The table below lists the volume per atom, density of states near the Fermi level and density of 10 crystals that contain iridium, all calculated with r2SCAN+rVV10 in VASP.

| crystal | volume per atom (Å³) | DOS within 0.2 eV of the Fermi level (states/eV per atom) | density (g/cm³) |
|---|---|---|---|
| Al3Ir (P-6m2) | 15.0 | 0.396 | 7.545 |
| LaIrGe3 (I4mm) | 19.9 | 0.285 | 9.172 |
| IrRu (WC type) | 13.8 | 0.848 | 17.614 |
| PtIrGe2 (Pmn2_1) | 15.8 | 0.137 | 13.961 |
| ZrZnIr2 (Heusler) | 15.6 | 0.097 | 14.411 |
| CaIr2 (cubic Laves) | 17.7 | 0.895 | 13.244 |
| Co2NiIrGe4 (Pm) | 13.7 | 0.409 | 10.021 |
| IrRu4 (P-3m1) | 13.6 | 0.771 | 14.544 |
| Ni2IrSi6 (I4/mmm) | 13.7 | 0.150 | 6.462 |
| Ir3W (P6_3/mmc) | 14.4 | 0.510 | 21.931 |

There is no clear trend linking the density of states near the Fermi level to the volume per atom in this set. Of all the entries, LaIrGe3 comes out with the largest volume per atom (19.9 Å³) and IrRu4 with the smallest volume per atom (13.6 Å³).